## Change in volume per atom and maximum atomic spin moment in point defects in crystals that contain boron, computed values

For 14 point defects in crystals that contain boron, change in volume per atom and maximum atomic spin moment were computed using r2SCAN+rVV10 in the unnamed plane-wave code, and the results are collected below.

```json
[
  {"crystal": "BN", "crystal structure": "P-6m2", "defect": "5.56% Au", "change in volume (%)": 8.5, "max. spin moment of an atom (μB)": 0.354},
  {"crystal": "Co2B", "crystal structure": "I4/mcm", "defect": "Al-doped, cell of 24 atoms", "change in volume (%)": 4.6, "max. spin moment of an atom (μB)": 1.508},
  {"crystal": "GaBO3", "crystal structure": "R-3c", "defect": "Ge-doped, cell of 40 atoms", "change in volume (%)": 3.2, "max. spin moment of an atom (μB)": 0.131},
  {"crystal": "Fe5SiB2", "crystal structure": "I4/mcm", "defect": "Al-doped, cell of 32 atoms", "change in volume (%)": 3.2, "max. spin moment of an atom (μB)": 2.607},
  {"crystal": "AlBN2", "crystal structure": "Pmc2_1", "defect": "Cd-doped, cell of 32 atoms", "change in volume (%)": 2.7, "max. spin moment of an atom (μB)": 0.189},
  {"crystal": "SrSnB2O6", "crystal structure": "R-3", "defect": "Bi-doped, cell of 40 atoms", "change in volume (%)": 2.6, "max. spin moment of an atom (μB)": 0.132},
  {"crystal": "CuBSe2", "crystal structure": "I-42d", "defect": "I-doped, cell of 32 atoms", "change in volume (%)": 2.3, "max. spin moment of an atom (μB)": 0.234},
  {"crystal": "YAl3B4O12", "crystal structure": "R32", "defect": "Zn-doped, cell of 40 atoms", "change in volume (%)": 2.0, "max. spin moment of an atom (μB)": 0.132},
  {"crystal": "Mg3BN3", "crystal structure": "P6_3/mmc", "defect": "Ge-doped, cell of 56 atoms", "change in volume (%)": 1.6, "max. spin moment of an atom (μB)": 0.190},
  {"crystal": "AlBO3", "crystal structure": "R-3c", "defect": "Si-doped, cell of 40 atoms", "change in volume (%)": 1.4, "max. spin moment of an atom (μB)": 0.294},
  {"crystal": "B", "crystal structure": "R-3m", "defect": "Be-doped, cell of 48 atoms", "change in volume (%)": 0.9, "max. spin moment of an atom (μB)": 0.252},
  {"crystal": "BaGeB2O6", "crystal structure": "R-3", "defect": "N-doped, cell of 40 atoms", "change in volume (%)": 0.5, "max. spin moment of an atom (μB)": 0.505},
  {"crystal": "Fe2B", "crystal structure": "I4/mcm", "defect": "C-doped, cell of 24 atoms", "change in volume (%)": -0.3, "max. spin moment of an atom (μB)": 2.509},
  {"crystal": "BP", "crystal structure": "R3m", "defect": "O-doped, cell of 50 atoms", "change in volume (%)": -2.8, "max. spin moment of an atom (μB)": 0.034}
]
```

For these entries, maximum atomic spin moment and change in volume per atom appear unrelated.